### Calculated volume per atom and formation energy of crystals with the half-Heusler structure that contain gold

For 6 crystals with the half-Heusler structure that contain gold, the volume per atom and formation energy were calculated with PBEsol using GPAW 26.7.0, and the results are gathered in the following table. Unlike the other columns, the mean atomic mass is not calculated but simply follows from the formula of each crystal.

| crystal | mean atomic mass (u) | volume per atom (Å³) | formation energy (eV/atom) |
|---|---|---|---|
| AuSiAs | 100 | 19.538 | 0.20 |
| InCuAu | 125 | 19.647 | 0.00 |
| CaAuAs | 104 | 22.873 | −0.73 |
| CaAuP | 89 | 21.580 | −0.63 |
| LuAlAu | 133 | 22.188 | −0.60 |
| YAlAu | 104 | 23.167 | −0.63 |

Of all the crystals listed, YAlAu shows the largest volume per atom (23.167 Å³), while the smallest volume per atom belongs to AuSiAs (19.538 Å³). Broadly speaking, the volume per atom falls as the formation energy rises in this set, so that crystals with a higher formation energy mostly show a smaller volume per atom. The comparison between LuAlAu and CaAuP does not fit this picture. The formation energy of LuAlAu is −0.60 eV/atom, higher than the −0.63 eV/atom of CaAuP, but the volume per atom of LuAlAu is larger, at 22.188 Å³ compared with 21.580 Å³.